# Crystals that contain selenium: density, formation energy and volume per atom

The 11 crystals that contain selenium in the table are listed with their density, formation energy and volume per atom. These were obtained from calculations with LDA in CP2K 2026.2. The mean atomic mass comes from the formula alone, not from the calculations.

```
crystal	density (g/cm³)	formation energy (eV/atom)	mean atomic mass (u)	volume per atom (Å³)
Al4Se3S (Cm)	3.37	-0.78	47.1	23.2
Zn6TeSeS4 (P3m1)	4.89	-0.77	60.6	20.6
ScSbSe3 (R3m)	5.58	-0.98	80.7	24.0
In2TeSe (P-6m2)	5.76	-0.39	109.1	31.4
Zr4Te3Se3S2 (P3m1)	5.85	-1.17	87.4	24.8
MnSbSe2I (C2/m)	6.05	-0.42	92.3	25.3
MoSeS (C2/m)	6.23	-0.90	69.0	18.4
GeSnTeSe (P4mm)	6.24	-0.20	99.5	26.5
GaSbTeSe2 (P3m1)	6.39	-0.24	95.4	24.8
GePbSe3 (Cm)	6.51	-0.16	103.3	26.4
Zr2SeC (P6_3/mmc)	7.25	-1.36	68.4	15.6
```

The volume per atom ranges from 15.6 Å³ for Zr2SeC to 31.4 Å³ for In2TeSe. A larger volume per atom generally goes with a higher mean atomic mass. Al4Se3S and MoSeS run against this tendency. Al4Se3S has the larger volume per atom, 23.2 Å³ against 18.4 Å³, but its mean atomic mass, 47.1 u, is lower than the 69.0 u of MoSeS. As a rule, LDA yields slightly smaller volumes than measured, and hence slightly higher densities. The calculations leave open whether each of these crystals can be made. Some have so far only been described on paper.